Using LAMMPS with Tersoff, we calculated the outward shift of the neighbours and maximum shift of a host atom of 13 germanium vacancies in crystals that contain germanium. The table summarises these values.

| crystal | crystal structure | defect | mean outward shift of neighbours (Å) | max. shift of a host atom (Å) |
|---|---|---|---|---|
| Si3Ge2 | R-3m | Ge vacancy (next to 4 Ge), cell of 29 atoms | 0.067 | 0.097 |
| SiGe15 | P3m1 | Ge vacancy (site 12 of 15), cell of 47 atoms | 0.123 | 0.132 |
| SiGe6 | C2/m | Ge vacancy (site 5 of 6), cell of 41 atoms | 0.108 | 0.139 |
| Si3Ge5 | Cm | Ge vacancy (site 2 of 5), cell of 31 atoms | 0.101 | 0.160 |
| Si5Ge3 | Pmm2 | Ge vacancy (site 3 of 3), cell of 31 atoms | 0.169 | 0.170 |
| Si7Ge | I-42m | Ge vacancy, cell of 31 atoms | 0.191 | 0.191 |
| SiGe5 | I-4m2 | Ge vacancy (site 3 of 3), cell of 29 atoms | 0.152 | 0.201 |
| Si7Ge5 | R3 | Ge vacancy (site 2 of 5), cell of 23 atoms | 0.187 | 0.203 |
| Si3Ge | P3m1 | Ge vacancy (site 4 of 4), cell of 47 atoms | 0.199 | 0.257 |
| Si7Ge3 | Imm2 | Ge vacancy (site 1 of 2), cell of 29 atoms | -0.157 | 0.590 |
| Si2Ge | I-4m2 | Ge vacancy, cell of 29 atoms | -0.139 | 0.595 |
| Ge | R-3 | Ge vacancy (site 1 of 2), cell of 31 atoms | 0.220 | 0.595 |
| SiGe4 | C2/m | Ge vacancy (site 2 of 4), cell of 29 atoms | -0.630 | 2.506 |

In this table, the outward shift of the neighbours and the maximum shift of a host atom show no clear relation to each other. For the maximum shift of a host atom, the two extremes are the Ge vacancy in SiGe4, at 2.506 Å, and the Ge vacancy in Si3Ge2, at 0.097 Å.